In the following table I have gathered the volume per atom and formation energy of 11 crystals of three elements, which were obtained from PBEsol calculations carried out in VASP.

<table>
<tr><th>crystal</th><th>structure</th><th>volume per atom (Å³)</th><th>formation energy (eV/atom)</th></tr>
<tr><td>NiRuGe2</td><td>Pmn2_1</td><td>13.9</td><td>-0.3450</td></tr>
<tr><td>TaAl10Co</td><td>R-3</td><td>15.2</td><td>-0.1419</td></tr>
<tr><td>Hf2VN3</td><td>P-3m1</td><td>10.4</td><td>-1.6669</td></tr>
<tr><td>CaIn2Sn</td><td>P4/mmm</td><td>25.3</td><td>-0.4072</td></tr>
<tr><td>Li3MgTl4</td><td>P-4m2</td><td>22.6</td><td>-0.1268</td></tr>
<tr><td>InAu3Sn</td><td>P2/m</td><td>21.2</td><td>-0.1422</td></tr>
<tr><td>Na3Cu2F5</td><td>I4/mmm</td><td>12.2</td><td>-1.9181</td></tr>
<tr><td>ScNbSi4</td><td>I4/mmm</td><td>17.1</td><td>-0.2465</td></tr>
<tr><td>ZrTiTa12</td><td>R-3</td><td>17.8</td><td>0.0479</td></tr>
<tr><td>ZrTi5N6</td><td>P-3m1</td><td>9.7</td><td>-1.9269</td></tr>
<tr><td>Ga3ClO4</td><td>P4/mmm</td><td>12.5</td><td>-1.3369</td></tr>
</table>

The formation energy and the volume per atom appear to be linked, since a higher formation energy generally comes with a larger volume per atom in this set. When TaAl10Co and CaIn2Sn are compared, the tendency is reversed: TaAl10Co has the higher formation energy, -0.1419 eV/atom against -0.4072 eV/atom, yet its volume per atom is smaller, 15.2 Å³ against 25.3 Å³.